## Calculated band gap, density and mean nearest-neighbour distance, crystals that contain oxygen

This entry records the band gap, density and mean nearest-neighbour distance of 15 crystals that contain oxygen. The values came from r2SCAN calculations run in the unnamed code.

| crystal | band gap (eV) | density (g/cm³) | mean nearest-neighbour distance (Å) |
|---|---|---|---|
| ScHO2 (Pnma) | 5.2 | 3.271 | 1.4572 |
| LiSiNO (Pca2_1) | 6.2 | 2.764 | 1.7121 |
| WSn3O8 (Immm) | 0.0 | 7.669 | 2.0208 |
| V2NO (P4/mmm) | 0.0 | 6.223 | 2.0575 |
| Th4SeS3O4 (I4mm) | 1.5 | 8.873 | 2.6069 |
| Sr2NbSnO6 (P4/mmm) | 0.0 | 5.996 | 2.1934 |
| BaSrMoO4 (I4mm) | 0.0 | 6.182 | 2.1812 |
| SnO (rock salt) | 0.0 | 6.840 | 2.5382 |
| Ba2YCu3O6 (P4/mmm) | 0.0 | 6.128 | 2.0736 |
| HfSi2O6 (C2) | 5.8 | 4.010 | 1.6515 |
| HfMoO5 (I4mm) | 1.3 | 4.406 | 1.8551 |
| NaNbO3 (R3m) | 2.9 | 4.370 | 2.0114 |
| MgCuO2 (Amm2) | 0.0 | 4.611 | 1.9948 |
| Mg5Sn2O7 (C2/m) | 1.3 | 4.499 | 2.0458 |
| CdCu2SnO4 (P312) | 0.0 | 6.332 | 1.9126 |

- The mean nearest-neighbour distance was largest for Th4SeS3O4 (2.6069 Å) and smallest for ScHO2 (1.4572 Å).
- Crystals with a higher density mostly had a larger mean nearest-neighbour distance as well.
- WSn3O8 and Sr2NbSnO6 were one exception. Although WSn3O8 had the higher density (7.669 g/cm³, against 5.996 g/cm³ for Sr2NbSnO6), its mean nearest-neighbour distance of 2.0208 Å was smaller than the 2.1934 Å of Sr2NbSnO6.
- For CdCu2SnO4 and Mg5Sn2O7 the tendency did not hold either. The density was 6.332 g/cm³ for CdCu2SnO4 and 4.499 g/cm³ for Mg5Sn2O7, so the density of CdCu2SnO4 was higher. The mean nearest-neighbour distance was 1.9126 Å for CdCu2SnO4 and 2.0458 Å for Mg5Sn2O7, so the mean nearest-neighbour distance of CdCu2SnO4 was smaller.